# Table of Debye temperature, longitudinal speed of sound and volume per atom, crystals of four elements

Set: 19 crystals of four elements. Quantities: Debye temperature, longitudinal speed of sound and volume per atom. Source: SevenNet-0 calculations in SevenNet 0.13.0. The mean atomic mass was not computed in these runs. It is set by the composition. These results say nothing about whether each crystal can be made. Some of the crystals are only known on paper.

| crystal | structure | mean atomic mass (u) | elastic Debye temperature (K) | longitudinal speed of sound (km/s) | volume per atom (Å³) |
|---|---|---|---|---|---|
| LaYP2O8 | I-4m2 | 34.81 | 436 | 6.28 | 13.2 |
| K2ZnCdF6 | P4/mmm | 37.00 | 331 | 4.88 | 16.1 |
| Mg3Zn3Cd2O8 | Cm | 38.87 | 363 | 5.65 | 13.4 |
| ScInCu2O4 | P2/m | 43.86 | 345 | 5.69 | 13.7 |
| BaCaZr2O6 | Fm-3m | 45.59 | 556 | 7.31 | 14.9 |
| MgCd2NiO4 | P3m1 | 46.48 | 273 | 4.77 | 14.6 |
| Zr2HfNbO8 | C222 | 48.49 | 288 | 5.79 | 14.4 |
| SiSn2PbO8 | P2 | 50.06 | 432 | 6.02 | 11.6 |
| Na3Y3Se2S4 | P-1 | 51.82 | 288 | 4.49 | 24.1 |
| TaNbRuO6 | C2/m | 52.32 | 426 | 6.40 | 11.8 |
| Sc9InSn2B3 | P-3m1 | 52.62 | 227 | 4.76 | 20.4 |
| Sr3Hf2NbO9 | P-3m1 | 57.12 | 452 | 6.13 | 14.0 |
| ZrCoRuSi2 | I-4m2 | 61.48 | 365 | 5.93 | 14.7 |
| HfZn3AlGa2 | C2/m | 77.29 | 261 | 4.09 | 18.3 |
| BaHf2PbO6 | P4/mmm | 79.75 | 420 | 5.57 | 14.6 |
| LaYTe2O2 | Aea2 | 85.84 | 247 | 4.38 | 22.5 |
| InNiCuAg | Pmmm | 86.23 | 229 | 4.04 | 15.3 |
| Ta2NbVC2 | P3m1 | 88.30 | 348 | 5.14 | 13.5 |
| Cd8Te4SeS3 | P3m1 | 99.05 | 146 | 3.12 | 31.6 |

The Debye temperature spans from 146 K for Cd8Te4SeS3 to 556 K for BaCaZr2O6. In most cases, where the longitudinal speed of sound is higher, the Debye temperature is higher. Not all pairs follow the trend. Zr2HfNbO8 has a higher longitudinal speed of sound than Ta2NbVC2 (5.79 km/s vs. 5.14 km/s). Its Debye temperature is lower, though: 288 K vs. 348 K. The 11 crystals that contain oxygen have a mean Debye temperature of 385 K. The rest average 274 K.